Table of maximum zone-centre phonon frequency without LO shift, shear modulus and bulk modulus for crystals that contain calcium

Here we report calculated maximum zone-centre phonon frequency without LO shift, shear modulus and bulk modulus for 13 crystals that contain calcium. All values come from MACE-MPA-0 calculations run in MACE.

```
crystal,structure,"max. phonon at Γ, no LO shift (cm⁻¹)",shear modulus (GPa),bulk modulus (GPa)
CaAl2PbO6,P4/mmm,603.6,61,129.5
CaZnRh4O8,F-43m,571.5,29,149.9
Ca2Bi2O5,P2_1/c,577.3,18,44.7
CaZnO2,C2/m,477.2,52,111.0
CaFe2Se4,spinel,233.0,14,53.9
Ca2ZnO3,Immm,447.9,41,117.2
BaCaNb2O6,Fm-3m,680.7,69,169.8
SrCaNb2O6,Pmm2,584.4,60,158.8
SrCa2Ni3O6,Cmmm,415.6,57,83.8
CaZnAl8Co2,Cmmm,447.5,41,78.8
CaAl2Ga2,Imm2,324.4,20,47.9
Ca2MgS3,Cc,291.7,10,42.6
Ca3SnSe4,Pmmm,202.0,28,46.3
```

Looking at the bulk modulus, the largest value belongs to BaCaNb2O6 (169.8 GPa) and the smallest to Ca2MgS3 (42.6 GPa). Broadly, where the bulk modulus is higher, the shear modulus is higher too. The trend does not hold for CaZnRh4O8 and SrCa2Ni3O6. Although the bulk modulus of CaZnRh4O8 is higher (149.9 GPa versus 83.8 GPa), its shear modulus (29 GPa) is lower than that of SrCa2Ni3O6 (57 GPa).